Collected here are 7 crystals of space group P-3m1 that contain sulfur together with their density and mean nearest-neighbour distance, as calculated in UPET with PET-OMat-S+D3(BJ). Only the mean atomic mass is not a calculated result. It is obtained from the formula.

\begin{tabular}{lrrr}
\hline
crystal & mean atomic mass (u) & density (g/cm³) & mean nearest-neighbour distance (Å) \\
\hline
HfSn2S6 & 67.6 & 5.0 & 2.57 \\
HfSnS4 & 70.9 & 5.3 & 2.56 \\
Hf2TiS6 & 66.4 & 5.4 & 2.50 \\
W2Se3S & 106.1 & 9.1 & 2.49 \\
ZrSnS4 & 56.4 & 4.2 & 2.57 \\
TiSnS4 & 49.1 & 4.0 & 2.50 \\
In2S3 & 65.2 & 4.9 & 2.58 \\
\hline
\end{tabular}

Of the crystals in the table, W2Se3S has the highest density, at 9.1 g/cm³, while TiSnS4 has the lowest, at 4.0 g/cm³. On the whole, the density is higher where the mean atomic mass is higher, although the rule is not strict.

Not every pair fits, however. Compared with Hf2TiS6, HfSn2S6 has the higher mean atomic mass, 67.6 u against 66.4 u, and still its density of 5.0 g/cm³ is lower than the 5.4 g/cm³ of Hf2TiS6. The atoms of HfSn2S6 are heavier than those of Hf2TiS6, yet HfSn2S6 is the less dense crystal. The reason is its volume per atom of 22.26 Å³, compared with 20.51 Å³ for Hf2TiS6, since density is the mean atomic mass divided by this volume. Along the series TiSnS4 4.0 g/cm³, ZrSnS4 4.2 g/cm³, HfSnS4 5.3 g/cm³, in which a single element moves down its group, the density rises at each step. Among the crystals, 4 contain tin. Their density averages 4.6 g/cm³, while that of the others averages 6.5 g/cm³.